Results for change in volume per atom, substitution energy and distance to the site's neighbours of silicon-doped crystals

Calculated values of the change in volume per atom, substitution energy and distance to the site's neighbours are reported here for 16 silicon-doped crystals. All calculations were carried out in VASP at the PBEsol level.

```json
[
  {"crystal": "InN", "crystal structure": "wurtzite", "defect": "Si-doped, −1.5% biaxial strain in the (0001) plane, cell of 36 atoms", "change in volume (%)": 2.4, "substitution energy (eV)": 3.44, "mean distance to neighbours (Å)": 2.448},
  {"crystal": "Al3P2N", "crystal structure": "C222", "defect": "Si-doped, cell of 24 atoms", "change in volume (%)": 6.3, "substitution energy (eV)": 3.18, "mean distance to neighbours (Å)": 2.430},
  {"crystal": "Al4GaP5", "crystal structure": "I-4", "defect": "Si-doped, cell of 30 atoms", "change in volume (%)": 0.9, "substitution energy (eV)": 2.69, "mean distance to neighbours (Å)": 2.418},
  {"crystal": "Al5Ga3P8", "crystal structure": "P3m1", "defect": "Si-doped, cell of 32 atoms", "change in volume (%)": 0.6, "substitution energy (eV)": 2.09, "mean distance to neighbours (Å)": 2.410},
  {"crystal": "Al5GaAs6", "crystal structure": "Pmm2", "defect": "Si-doped, cell of 24 atoms", "change in volume (%)": 0.0, "substitution energy (eV)": 1.78, "mean distance to neighbours (Å)": 2.420},
  {"crystal": "GaCuSe2", "crystal structure": "I-42d", "defect": "Si-doped, cell of 32 atoms", "change in volume (%)": 0.4, "substitution energy (eV)": 1.68, "mean distance to neighbours (Å)": 2.440},
  {"crystal": "GaAlAs2", "crystal structure": "P3m1", "defect": "Si-doped, cell of 36 atoms", "change in volume (%)": 0.0, "substitution energy (eV)": 1.60, "mean distance to neighbours (Å)": 2.407},
  {"crystal": "Al2SbAs", "crystal structure": "C222", "defect": "Si-doped, cell of 24 atoms", "change in volume (%)": -0.5, "substitution energy (eV)": 1.46, "mean distance to neighbours (Å)": 2.540},
  {"crystal": "InAlSb2", "crystal structure": "R3m", "defect": "Si-doped, +0.75% biaxial strain in the (0001) plane, cell of 28 atoms", "change in volume (%)": 0.0, "substitution energy (eV)": 1.38, "mean distance to neighbours (Å)": 2.689},
  {"crystal": "Ga2In4As5P", "crystal structure": "P3m1", "defect": "Si-doped, cell of 36 atoms", "change in volume (%)": -0.3, "substitution energy (eV)": 1.33, "mean distance to neighbours (Å)": 2.541},
  {"crystal": "Sc2AlN3", "crystal structure": "P-3m1", "defect": "Si-doped, cell of 24 atoms", "change in volume (%)": -1.4, "substitution energy (eV)": 1.31, "mean distance to neighbours (Å)": 2.016},
  {"crystal": "GaInSbP", "crystal structure": "P3m1", "defect": "Si-doped, cell of 32 atoms", "change in volume (%)": 0.0, "substitution energy (eV)": 1.04, "mean distance to neighbours (Å)": 2.494},
  {"crystal": "RuAs2", "crystal structure": "Pnnm", "defect": "Si-doped, cell of 24 atoms", "change in volume (%)": -0.4, "substitution energy (eV)": 0.67, "mean distance to neighbours (Å)": 2.442},
  {"crystal": "LaAl3Au", "crystal structure": "I4mm", "defect": "Si-doped, cell of 25 atoms", "change in volume (%)": -0.8, "substitution energy (eV)": 0.12, "mean distance to neighbours (Å)": 2.568},
  {"crystal": "NbAl5", "crystal structure": "R-3c", "defect": "Si-doped, cell of 36 atoms", "change in volume (%)": -0.6, "substitution energy (eV)": -0.06, "mean distance to neighbours (Å)": 2.821},
  {"crystal": "IrO2", "crystal structure": "P4_2/mnm", "defect": "Si-doped, cell of 24 atoms", "change in volume (%)": -3.0, "substitution energy (eV)": -4.83, "mean distance to neighbours (Å)": 1.831}
]
```

Crystals with a larger change in volume per atom tend to have a higher substitution energy as well. An exception is found in Si-doped GaInSbP and Si-doped Al2SbAs: the change in volume per atom of Si-doped GaInSbP is larger (0.0 % against -0.5 %), yet its substitution energy is lower (1.04 eV against 1.46 eV). A deviation of the same kind is observed for Si-doped RuAs2 relative to Si-doped Sc2AlN3. The change in volume per atom of Si-doped RuAs2 is larger, at -0.4 % against -1.4 %, but a lower substitution energy is obtained for it (0.67 eV against 1.31 eV). Of all entries, Si-doped InN has the highest substitution energy, at 3.44 eV, while Si-doped IrO2 has the lowest, at -4.83 eV.

The energies listed are those of neutral defects, with the atoms added or removed taken from or given to the pure elements.